The data cover 17 films that contain nickel. Their surface energy and mean nearest-neighbour distance were computed in MACE at the MACE-MPA-0 level.

```
crystal        crystal structure    film  surface energy (J/m²)  mean nearest-neighbour distance (Å)
LuNi2Ge2(100)             I4/mmm   8.1 Å                  1.285                                 2.45
NiPdSiGe(100)             Pmn2_1   5.0 Å                  1.296                                 2.35
FeNi3(100)                I4/mmm   3.5 Å                  2.145                                 2.42
NiB(100)                    Cmcm   5.8 Å                  2.676                                 1.92
NiBi(10-10)            NiAs type   7.2 Å                  0.671                                 2.60
NiRuSi4(101)              P4/mmm  12.8 Å                  1.052                                 2.33
Ni2Cu3(001)                 C2/m   8.0 Å                  2.190                                 2.42
VNi2(001)                   Immm  15.0 Å                  2.635                                 2.51
NiSb2(010)                  Pnnm  12.8 Å                  0.604                                 2.54
NiPdSi2(001)                P2_1   9.3 Å                  0.925                                 2.41
LaNi2As2(100)             P4/nmm   6.3 Å                  0.971                                 2.50
BaNi2P2(100)              I4/mmm   7.9 Å                  0.862                                 2.41
NiPdGe(010)                 Amm2  22.2 Å                  1.431                                 2.40
Ta2Ni(101)                I4/mcm   7.7 Å                  2.460                                 2.54
CoNi4(100)                  C2/m  10.6 Å                  2.766                                 2.44
TiNiGe2(100)              Pmn2_1   3.9 Å                  1.065                                 2.46
VNiSi(110)          half-Heusler   7.7 Å                  1.946                                 2.33
```

The surface energy ranges from 0.604 J/m² for NiSb2(010) to 2.766 J/m² for CoNi4(100). The mean nearest-neighbour distance varies without a clear pattern when the crystals are compared by surface energy.